Table of maximum atomic spin moment and Fermi velocity for crystals that contain nickel

For 10 crystals that contain nickel, the maximum atomic spin moment and Fermi velocity were calculated with r2SCAN, using VASP. The table collects the results. The structures used here come from an earlier relaxation with PBEsol.

<table>
<tr><th>crystal</th><th>structure</th><th>max. spin moment of an atom (μB)</th><th>mean Fermi velocity (×10⁵ m/s)</th></tr>
<tr><td>Fe2CoNi</td><td>Pmmm</td><td>2.81</td><td>3.591</td></tr>
<tr><td>FeNiPd2</td><td>P2/m</td><td>3.27</td><td>3.925</td></tr>
<tr><td>HfCoNiRu</td><td>F-43m</td><td>2.08</td><td>2.648</td></tr>
<tr><td>FeNiPd</td><td>Imm2</td><td>3.17</td><td>4.465</td></tr>
<tr><td>CoNi2</td><td>fluorite</td><td>2.06</td><td>1.623</td></tr>
<tr><td>AlCoNiPt</td><td>Pmmm</td><td>1.82</td><td>3.736</td></tr>
<tr><td>FeNiSbI</td><td>P3m1</td><td>2.29</td><td>2.766</td></tr>
<tr><td>NiPd</td><td>P-3m1</td><td>0.87</td><td>2.498</td></tr>
<tr><td>FeNi2Pd</td><td>R3m</td><td>2.99</td><td>3.394</td></tr>
<tr><td>NiCu</td><td>CsCl type</td><td>0.22</td><td>2.064</td></tr>
</table>

As a rule, though not without exceptions, a larger maximum atomic spin moment goes with a higher Fermi velocity in this table. Compare FeNiSbI with AlCoNiPt: a larger maximum atomic spin moment for FeNiSbI (2.29 μB against 1.82 μB) comes with a lower Fermi velocity (2.766 ×10⁵ m/s against 3.736 ×10⁵ m/s). Of all entries, FeNiPd shows the highest Fermi velocity and CoNi2 the lowest Fermi velocity.